For 6 crystals of the CsCl type that contain silver, I calculated the volume per atom and density with PBE in VASP, and the results are in the table below. Only the mean atomic mass is not a result of the calculations, since it follows from the formula. Compared with measurements, volumes from PBE are usually slightly too large, and the densities correspondingly slightly too small.

```json
[
  {"crystal": "KAg", "volume per atom (Å³)": 35.2, "mean atomic mass (u)": 73, "density (g/cm³)": 3.5},
  {"crystal": "ScAg", "volume per atom (Å³)": 20.3, "mean atomic mass (u)": 76, "density (g/cm³)": 6.2},
  {"crystal": "InAg", "volume per atom (Å³)": 21.6, "mean atomic mass (u)": 111, "density (g/cm³)": 8.5},
  {"crystal": "AgO", "volume per atom (Å³)": 12.0, "mean atomic mass (u)": 62, "density (g/cm³)": 8.6},
  {"crystal": "ZnAg", "volume per atom (Å³)": 16.1, "mean atomic mass (u)": 87, "density (g/cm³)": 8.9},
  {"crystal": "CdAg", "volume per atom (Å³)": 19.5, "mean atomic mass (u)": 110, "density (g/cm³)": 9.4}
]
```

Of all the crystals here, KAg has the largest volume per atom (35.2 Å³) and AgO the smallest (12.0 Å³). Crystals with a higher density mostly have a smaller volume per atom, though not in every case.

Compare CdAg with AgO. The density of CdAg is higher (9.4 g/cm³ against 8.6 g/cm³), and still its volume per atom of 19.5 Å³ is larger than that of AgO, which is 12.0 Å³. Mean atomic mass explains it: 110 u for CdAg against 62 u for AgO. Divided by the volume per atom, that heavier mass still gives CdAg the higher density, even though its atoms have more room. Although InAg and AgO are nearly matched in density (8.5 g/cm³ and 8.6 g/cm³), their volume per atom is quite different, 21.6 Å³ for InAg and 12.0 Å³ for AgO.